## Computed values of distance to the site's neighbours and gap between filled and empty levels: point defects in crystals that contain oxygen

Calculations with PBEsol in the unnamed plane-wave code gave the distance to the site's neighbours and gap between filled and empty levels shown here for 9 point defects in crystals that contain oxygen.

\begin{tabular}{lrrrr}
\hline
crystal & crystal structure & defect & mean distance to neighbours (Å) & gap between filled and empty levels (eV) \\
\hline
BaTiO3 & Amm2 & Cs-doped, cell of 40 atoms & 2.91 & 0.0 \\
La2O3 & C2/m & N-doped, −4.5\% biaxial strain in the (11-20) plane, cell of 25 atoms & 2.86 & 0.2 \\
CdSnO3 & Pnma & 4.17\% Se & 2.46 & 0.2 \\
HfO2 & Pca2\_1 & 12.5\% Y & 2.28 & 0.0 \\
In2O3 & R-3c & Te-doped, cell of 40 atoms & 2.19 & 0.0 \\
ZrO2 & Pca2\_1 & N-doped, cell of 24 atoms & 2.16 & 0.8 \\
MgO2 & Pa-3 & Li-doped, cell of 48 atoms & 2.11 & 0.0 \\
SrTiO3 & cubic perovskite & 12.5\% Gd & 2.10 & 0.0 \\
Ta2O5 & Cmmm & 8.33\% Bi & 2.07 & 1.6 \\
\hline
\end{tabular}

In this set, the gap between filled and empty levels shows no clear dependence on the distance to the site's neighbours. The distance to the site's neighbours is largest for Cs-doped BaTiO3 (2.91 Å) and smallest for Ta2O5 with 8.33% Bi (2.07 Å). Te-doped In2O3 and N-doped ZrO2 have nearly the same distance to the site's neighbours (2.19 Å and 2.16 Å), but their gap between filled and empty levels differs clearly: 0.0 eV and 0.8 eV.